### Lanthanum vacancies and their defect formation energy and density of states near the Fermi level

The table below lists the defect formation energy and density of states near the Fermi level of 13 lanthanum vacancies, as calculated with PBEsol in VASP 6.6.1.

| crystal | crystal structure | defect | defect formation energy (eV) | DOS within 0.4 eV of the Fermi level (states/eV per atom) |
|---|---|---|---|---|
| La8Te | P-62m | La vacancy (13-fold site), cell of 26 atoms | 1.16 | 1.41 |
| LaYCuO4 | I4mm | La vacancy, cell of 34 atoms | 12.83 | 0.50 |
| La6MgAl | P4/mmm | La vacancy (next to 2 Al, 8 La and 2 Mg), cell of 31 atoms | 1.39 | 1.31 |
| LaRhSi3 | I4mm | La vacancy, cell of 24 atoms | 4.69 | 0.35 |
| LaBi | rock salt | La vacancy, cell of 31 atoms | 2.78 | 0.38 |
| La2Sb | I4/mmm | La vacancy (8-fold site), cell of 29 atoms | -0.72 | 1.09 |
| LaCo2B2 | I4/mmm | La vacancy, cell of 24 atoms | 3.99 | 0.42 |
| LaMgGa | P-62m | La vacancy, cell of 26 atoms | 2.98 | 0.57 |
| LaIrSi3 | I4mm | La vacancy, cell of 24 atoms | 4.75 | 0.33 |
| LaC2 | I4/mmm | La vacancy, cell of 23 atoms | 5.11 | 0.26 |
| LaPt2Si | R-3m | La vacancy, cell of 31 atoms | 4.63 | 0.49 |
| SrLaCuO4 | I4mm | La vacancy, cell of 34 atoms | 10.23 | 0.31 |
| LaPb3 | P4/mmm | La vacancy, +1% biaxial strain in the (001) plane, cell of 31 atoms | 2.41 | 0.56 |

A tendency can be seen in the table: a higher density of states near the Fermi level mostly comes with a lower defect formation energy. Not every pair follows this pattern. For the La vacancy in LaYCuO4 the density of states near the Fermi level is 0.50 states/eV per atom and for the La vacancy in LaRhSi3 it is 0.35 states/eV per atom, so the La vacancy in LaYCuO4 has the higher density of states near the Fermi level, yet the defect formation energy of the La vacancy in LaYCuO4, 12.83 eV, is higher than the 4.69 eV of the La vacancy in LaRhSi3. The highest density of states near the Fermi level is found for the La vacancy in La8Te and the lowest for the La vacancy in LaC2.

Defect energies are given for neutral defects, with atoms exchanged with the pure elements.